### Crystals that contain copper: volumes per atom

Below you will find 12 crystals that contain copper, together with their volumes per atom. These numbers were calculated using the unnamed code and HSE06. The mean atomic mass in the table is not a result of the calculations. It follows directly from the chemical formula.

| crystal | volume per atom (Å³) | mean atomic mass (u) |
|---|---|---|
| CuO (P4_2/mmc) | 10.88 | 39.8 |
| Cu7Si (Fm-3m) | 11.94 | 59.1 |
| VCu2 (Immm) | 12.13 | 59.3 |
| AlCu3 (Cu3Au type) | 12.48 | 54.4 |
| Cu2PbO2 (I4_1/amd) | 15.16 | 73.3 |
| Al5Cu (C2/m) | 15.53 | 33.1 |
| ZnCu2SiS4 (Pmn2_1) | 18.32 | 43.6 |
| Ba2Cu2O3 (C2/m) | 21.32 | 64.2 |
| Cu2Sn3 (P-3m1) | 21.35 | 96.6 |
| CaCu2SnSe3S (Cm) | 25.17 | 69.4 |
| La2CuAg (P4/mmm) | 26.65 | 112.3 |
| Cu2GeTe3 (Cm) | 27.18 | 97.1 |

The volume per atom ranges from 10.88 Å³ for CuO up to 27.18 Å³ for Cu2GeTe3. As a rule, crystals with a larger volume per atom also have a higher mean atomic mass, though there are exceptions. Compared with Cu7Si, Al5Cu has the larger volume per atom (15.53 Å³ against 11.94 Å³), yet its mean atomic mass of 33.1 u is lower than the 59.1 u of Cu7Si. Compare Ba2Cu2O3 with Cu2Sn3. Their volume per atom is almost identical, at 21.32 Å³ and 21.35 Å³, yet the mean atomic mass is 64.2 u for Ba2Cu2O3 and 96.6 u for Cu2Sn3.